Crystals of space group P-3m1: Poisson's ratio, minimum optical phonon frequency and effective electron mass

Here are calculated values for 9 crystals of space group P-3m1, covering Poisson's ratio, minimum optical phonon frequency and effective electron mass, obtained with rev-vdW-DF2 using VASP.

| crystal | Poisson's ratio | min. optical phonon at Γ (cm⁻¹) | electron mass (mₑ) |
|---|---|---|---|
| Mg2In2Te2S3 | 0.28 | 19.99 | 0.3 |
| Cd3H4O5 | 0.34 | 27.38 | 0.2 |
| Mg2Ga2Te2S3 | 0.25 | 30.18 | 0.3 |
| Mg2Al2Te2S3 | 0.25 | 31.90 | 0.3 |
| MgPb2S3 | 0.28 | 51.11 | 0.3 |
| Sr2MgS3 | 0.26 | 91.46 | 0.4 |
| MnH2O2 | 0.25 | 219.83 | 0.4 |
| NiH2O2 | 0.24 | 314.23 | 1.5 |
| SiH | 0.19 | 384.22 | 0.3 |

- Cd3H4O5 has the highest Poisson's ratio in the table at 0.34, while SiH has the lowest at 0.19.
- As a rough rule in this table, the minimum optical phonon frequency is lower for crystals whose Poisson's ratio is higher, although not every pair follows it.
- This does not hold for MgPb2S3 and Mg2Ga2Te2S3: the Poisson's ratio of MgPb2S3 is higher (0.28 compared with 0.25), but its minimum optical phonon frequency is higher, 51.11 cm⁻¹ against 30.18 cm⁻¹.